The table listed the mean nearest-neighbour distance and density of states near the Fermi level of 7 crystals that contain titanium, calculated with OFR2 in VASP.

| crystal | mean nearest-neighbour distance (Å) | DOS within 0.2 eV of the Fermi level (states/eV per atom) |
|---|---|---|
| Zr2TiIn (P4/mmm) | 3.02 | 0.952 |
| ScTi5 (P-62m) | 2.88 | 0.951 |
| Ti2Nb (Cmcm) | 2.76 | 1.327 |
| TiPd (Pmma) | 2.71 | 1.101 |
| TiAl4Cu (I4/mmm) | 2.62 | 0.883 |
| TiAl5Co (P4/mmm) | 2.51 | 0.376 |
| KSrTi2O6 (P4/mmm) | 2.11 | 0.450 |

No crystal in the table exceeded Zr2TiIn in mean nearest-neighbour distance, which came to 3.02 Å, and none fell below KSrTi2O6, at 2.11 Å. Crystals with a larger mean nearest-neighbour distance tended to have a higher density of states near the Fermi level as well. Not every crystal followed this tendency. Zr2TiIn, with a mean nearest-neighbour distance of 3.02 Å, had a larger mean nearest-neighbour distance than Ti2Nb (2.76 Å), yet its density of states near the Fermi level of 0.952 states/eV per atom was lower than the 1.327 states/eV per atom of Ti2Nb.